# A table of crystals that contain sulfur: band gap and formation energy

Using r2SCAN in VASP, we calculated the band gap and formation energy of 14 crystals that contain sulfur, and the results are collected in the table below. Mean atomic masses come straight from the formulae rather than from the calculations.

```
crystal	structure	band gap (eV)	formation energy (eV/atom)	mean atomic mass (u)
MgZn3P2S	P4/mmm	0.00	-0.1795	44.9
TaCu3S4	P-43m	2.10	-0.7339	62.5
Na2GeS3	Cmc2_1	2.94	-0.9901	35.8
Mg2SeS	Ima2	3.42	-1.5530	39.9
Mg5SeS4	I-4m2	3.65	-1.6128	32.9
Li8SeS3O16	P1	5.58	-1.9766	17.4
Ag8S	Immm	0.00	0.1432	99.4
Na2S3	Cmc2_1	1.51	-0.8223	28.4
ScGeBiTe2S2	Pmm2	0.00	-0.6425	92.3
CsLuSeS	P2_1/m	2.20	-2.0169	104.7
Cu2AgSbS4	I-42m	0.00	-0.2757	60.6
BaSrNi2S6	P-3m1	0.00	-1.0619	53.5
Cd7Se3S4	R3m	1.08	-0.7698	82.3
Hg4Te3S	P-43m	0.00	-0.1713	152.2
```

The formation energy spans the range from -2.0169 eV/atom for CsLuSeS to 0.1432 eV/atom for Ag8S. As a loose trend, the band gap is smaller in those crystals whose formation energy is higher. The comparison of TaCu3S4 with BaSrNi2S6 goes against the trend. With -0.7339 eV/atom to -1.0619 eV/atom, TaCu3S4 has the higher formation energy, but with 2.10 eV to 0.00 eV, its band gap is the larger of the two. The same thing happens with Mg2SeS and CsLuSeS, whose formation energies are -1.5530 eV/atom and -2.0169 eV/atom respectively. Despite the higher formation energy, Mg2SeS ends up with a band gap of 3.42 eV, which is larger than the 2.20 eV of CsLuSeS. If the table is split in two, the 5 crystals that contain selenium average -1.5858 eV/atom in formation energy, while the remaining ones average -0.5260 eV/atom. It is worth remembering that such calculations say nothing about whether every one of these crystals can be synthesised. Some are known only as predictions.